**Crystals that contain magnesium, calculated band gaps**

Below are band gaps for 10 crystals that contain magnesium. These are calculated values, obtained with DD-PBE0 in the unnamed plane-wave code. Before these calculations, all structures had been relaxed with r2SCAN. Unlike the other columns, the mean atomic mass follows directly from the formula.

```
crystal     structure  band gap (eV)  mean atomic mass (u)
MgZnSeS            Cc           3.74                 50.18
Mg2SeS          I-42d           4.62                 39.91
Mg3ZnSe2S2         C2           4.15                 45.04
MgZn3Se2S2         C2           3.27                 55.31
MgTe         wurtzite           3.68                 75.95
Mg3SeS2          Cmcm           4.38                 36.00
MgSe        NiAs type           3.51                 51.64
Mg6SeS5         P-62m           4.57                 32.09
Mg6Se5S         P-62m           3.69                 47.73
MgS         NiAs type           4.85                 28.18
```

MgS has the largest band gap in the table, at 4.85 eV. MgZn3Se2S2 has the smallest, at 3.27 eV. In most cases, the crystal with the higher mean atomic mass has the smaller band gap. An exception: MgZnSeS has a higher mean atomic mass than Mg6Se5S (50.18 u against 47.73 u), yet its band gap of 3.74 eV is larger than the 3.69 eV of Mg6Se5S.